Below are the minimum optical phonon frequency and density of 15 crystals that contain vanadium. All values were calculated with r2SCAN in VASP.

```
crystal                  min. optical phonon at Γ (cm⁻¹)  density (g/cm³)
VPt (Pmma)                                         82.01           14.537
TaVC2 (P4/mmm)                                    202.61           10.408
VPd (P4/mmm)                                      161.63            9.387
V2RuMo (Heusler)                                  200.11            8.985
ThVB4 (Cmmm)                                      135.17            8.237
V3Ge (Pm-3n)                                      144.21            7.028
V2Ga (I4/mmm)                                     213.96            6.922
ZrV2 (cubic Laves)                                 44.55            6.498
V2C (CdI2 type)                                   218.34            5.848
VCd2SbAs4 (Pmm2)                                   41.25            5.360
VB2 (P6/mmm)                                      480.31            5.170
VH2 (fluorite)                                   1153.08            4.779
VInO4 (Cmcm)                                      107.61            4.673
HfVF6 (Fm-3m)                                     -32.65            4.287
KVF3 (cubic perovskite)                           107.41            3.463
```

In this set, the density did not follow the minimum optical phonon frequency in any recognisable pattern. Of all entries, the minimum optical phonon frequency was highest for VH2 (1153.08 cm⁻¹) and lowest for HfVF6 (-32.65 cm⁻¹).

Where the table showed a negative phonon frequency, this stood for an imaginary frequency, and the structure was therefore not stable in this form.